### Band gaps of crystals of space group Cm

For 15 crystals of space group Cm, the table gives the band gaps as LDA calculations in GPAW yield them. Before these calculations, the crystal structures had been relaxed with PBEsol. We derive the mean atomic mass from the formula rather than from the calculations.

<table>
<tr><th>crystal</th><th>band gap (eV)</th><th>mean atomic mass (u)</th></tr>
<tr><td>Y2HfTiO7</td><td>4.2</td><td>47</td></tr>
<tr><td>Mg2Zn2SiGeO8</td><td>2.1</td><td>29</td></tr>
<tr><td>MgZnSe2</td><td>1.6</td><td>62</td></tr>
<tr><td>AlGa2P3</td><td>1.4</td><td>43</td></tr>
<tr><td>Al2GaAsP2</td><td>1.3</td><td>43</td></tr>
<tr><td>Zn6TeSe3S2</td><td>1.0</td><td>68</td></tr>
<tr><td>AlGaInAs3</td><td>0.4</td><td>73</td></tr>
<tr><td>Al2Ga3InAs6</td><td>0.4</td><td>69</td></tr>
<tr><td>Ga5Sb2AsP2</td><td>0.3</td><td>73</td></tr>
<tr><td>Al2GaSb2As</td><td>0.3</td><td>74</td></tr>
<tr><td>In12BiSb4AsP6</td><td>0.0</td><td>97</td></tr>
<tr><td>MnCoPt2B2</td><td>0.0</td><td>88</td></tr>
<tr><td>LaTi2SbO6</td><td>0.0</td><td>45</td></tr>
<tr><td>Ga5Sb4As</td><td>0.0</td><td>91</td></tr>
<tr><td>Si3Sn3Pb4</td><td>0.0</td><td>127</td></tr>
</table>

On the whole, the mean atomic mass falls as the band gap rises: where the band gap is larger, the mean atomic mass is mostly lower. AlGaInAs3 and LaTi2SbO6 run against this trend: AlGaInAs3 has the larger band gap (0.4 eV against 0.0 eV), yet its mean atomic mass is higher, 73 u against 45 u. The band gaps from LDA usually fall below the measured ones.